### Computed transverse speed of sound, Young's modulus, elastic constant C11 and mean nearest-neighbour distance of crystals of space group R-3m

The following table holds the transverse speed of sound, Young's modulus, elastic constant C11 and mean nearest-neighbour distance of 11 crystals of space group R-3m. All values come from calculations with PET-OMat-S in UPET.

```
crystal     transverse speed of sound (km/s)  Young's modulus (GPa)  C11 (GPa)  mean nearest-neighbour distance (Å)
Pb2SeS                                   1.8                   62.4      79.46                               3.0369
Sc2BiP                                   2.0                   64.2     101.03                               2.7394
Ni4CuAgSn2                               1.6                   67.7     224.51                               2.5651
AuIrSe2                                  1.7                   77.2     126.60                               2.4614
Li2MgMnPd4                               2.2                   92.2     152.62                               2.6304
CoRu3Si8                                 2.6                  104.1     197.94                               2.3987
PtGeO2                                   2.1                  116.6     160.77                               2.0638
Ti3Co4Ag                                 2.6                  136.2     251.18                               2.4709
ZnBe6Ni                                  3.8                  153.4     280.92                               2.1941
Y2ScGaN4                                 3.3                  167.0     301.29                               2.3033
Zr2PN                                    4.1                  260.2     296.80                               2.4107
```

Sorting by mean nearest-neighbour distance, we find that the Young's modulus mostly falls as the mean nearest-neighbour distance rises. Zr2PN departs from this tendency. Its mean nearest-neighbour distance is larger than that of PtGeO2 (2.4107 Å against 2.0638 Å), but its Young's modulus is higher (260.2 GPa against 116.6 GPa). Another exception concerns Ti3Co4Ag and CoRu3Si8. The mean nearest-neighbour distance of Ti3Co4Ag reaches 2.4709 Å, while that of CoRu3Si8 is 2.3987 Å, but the Young's modulus of Ti3Co4Ag is higher at 136.2 GPa compared with 104.1 GPa for CoRu3Si8. Close values of the mean nearest-neighbour distance (2.3987 Å for CoRu3Si8, 2.4107 Å for Zr2PN) do not bring close values of the Young's modulus, which are 104.1 GPa and 260.2 GPa. Among the crystals, Pb2SeS reaches the largest mean nearest-neighbour distance with 3.0369 Å, while PtGeO2 shows the smallest mean nearest-neighbour distance with 2.0638 Å.

The protocol does not test whether every crystal here can be made. Some are known only from calculations.